Calculations with PBEsol, carried out in VASP 6.6.1, gave the defect formation energy and density of states near the Fermi level of 11 point defects in crystals that contain gallium shown in the table.

```
crystal       crystal structure                                                                   defect  defect formation energy (eV)  DOS within 0.4 eV of the Fermi level (states/eV per atom)
LiGaTe2                     R3m                     Te vacancy (next to 3 Ga and 1 Li), cell of 27 atoms                         2.917                                                      0.249
Ga5Sb4As                    R3m                               Ga vacancy (site 1 of 5), cell of 29 atoms                         1.890                                                      0.243
YScTa2Ga4As4               C222                              As vacancy (14-fold site), cell of 23 atoms                         1.854                                                      0.543
GaIn4Sb5                    R3m                                        Sb interstitial, cell of 31 atoms                         1.788                                                      0.109
Ga2Cu                    P4/mmm                                        Ga interstitial, cell of 25 atoms                         1.521                                                      0.268
GaInSbN                     R3m                                        Ga interstitial, cell of 29 atoms                         1.402                                                      0.284
GaIn5As6                   Amm2                     In vacancy (next to 6 As and 2 In), cell of 23 atoms                         0.852                                                      0.339
Li4GaAu2As                  R3m  Au-on-Li antisite (next to 3 As, 4 Au, 3 Ga and 4 Li), cell of 32 atoms                         0.838                                                      0.238
GaInSb2                      Cm                                      Sb-on-In antisite, cell of 36 atoms                         0.314                                                      0.410
GaBSb2                      R3m                                       Sb-on-B antisite, cell of 28 atoms                         0.159                                                      0.147
LaGa2                    P6/mmm                                         N interstitial, cell of 25 atoms                        −1.041                                                      0.465
```

With 0.543 states/eV per atom, the As vacancy in YScTa2Ga4As4 showed the highest density of states near the Fermi level of all entries. At the other end, the density of states near the Fermi level of the Sb interstitial in GaIn4Sb5 was 0.109 states/eV per atom. The defect formation energy and the density of states near the Fermi level did not show any consistent trend with respect to each other in this set. The crystals the Ga vacancy in Ga5Sb4As and the As vacancy in YScTa2Ga4As4 had nearly the same defect formation energy (1.890 eV and 1.854 eV) but clearly different values of density of states near the Fermi level (0.243 states/eV per atom and 0.543 states/eV per atom).

Only neutral defects were considered, with energies referenced to exchange of atoms with the pure elements.